**Gap between filled and empty levels and defect formation energy of point defects in crystals that contain hafnium**

The gap between filled and empty levels and defect formation energy of 10 point defects in crystals that contain hafnium were computed with PBEsol in Quantum ESPRESSO 7.5. The table collects the results.

```
crystal,crystal structure,defect,gap between filled and empty levels (eV),defect formation energy (eV)
Zr3HfO8,P-4m2,"Hf-on-Zr antisite (site 1 of 2), cell of 48 atoms",4.1,-0.301
ZrHfO4,P2_1/m,"Zr-on-Hf antisite, cell of 24 atoms",4.2,0.309
Hf3Ge3N8,R3,"H interstitial, cell of 29 atoms",0.0,0.519
HfSiC2,R3m,"Si interstitial, cell of 29 atoms",0.0,0.950
HfO2,Pca2_1,"Li interstitial, cell of 25 atoms",0.0,2.029
Hf3TiO8,I-42m,"Ti-on-Hf antisite (8-fold site), cell of 24 atoms",2.4,2.408
HfZn4SiO8,I-4,"Zn interstitial, cell of 29 atoms",1.1,2.703
HfSiSn2O8,Cmm2,"O vacancy (site 1 of 4), cell of 23 atoms",1.6,4.286
Y2HfTiO7,Cm,"O vacancy (site 2 of 5), cell of 32 atoms",1.3,6.376
HfS2,–,"Hf vacancy, sheet, cell of 35 atoms",0.1,6.636
```

In this set, the gap between filled and empty levels does not follow the defect formation energy in any clear way. Crystals that contain oxygen (7 of them) have a mean gap between filled and empty levels of 2.1 eV, compared with 0.0 eV for the others. The defects carry no charge. Their energies refer to atoms exchanged with the pure elements.